**Films with (100) faces: surface energy, work function and density of states near the Fermi level**

Each row of the table belongs to one of 8 films with (100) faces and gives surface energy, work function and density of states near the Fermi level, calculated with PBEsol in ABINIT 10.8.3.

```
crystal      crystal structure    film  surface energy (J/m²)  work function (eV)  DOS within 0.2 eV of the Fermi level (states/eV per atom)
PtSi(100)                 Pnma  11.2 Å                  1.764                5.05                                                       0.28
OsB2(100)                 Pmmn   5.7 Å                  2.773                5.24                                                       0.34
Al4Ag3(100)               C2/m  17.2 Å                  1.175                4.21                                                       0.41
NbVO4(100)               I-4m2   3.9 Å                  0.647                4.61                                                       0.47
TiWSi2(100)               Imm2   9.3 Å                  2.374                3.99                                                       0.53
Li4Mg(100)                C2/m   6.8 Å                  0.593                3.07                                                       0.57
TiSi(100)                 Cmmm   7.2 Å                  1.723                3.97                                                       0.68
W2Mo5(100)                C2/m   9.4 Å                  3.691                4.15                                                       0.92
```

The density of states near the Fermi level and the work function tend to move in opposite directions: a crystal whose density of states near the Fermi level is higher usually has a smaller work function. Compare W2Mo5(100) with Li4Mg(100): W2Mo5(100) has the higher density of states near the Fermi level, 0.92 states/eV per atom against 0.57 states/eV per atom, and still its work function (4.15 eV) is larger than that of Li4Mg(100) (3.07 eV). At the top of the range, W2Mo5(100) reaches a density of states near the Fermi level of 0.92 states/eV per atom. At the bottom stands PtSi(100) with 0.28 states/eV per atom.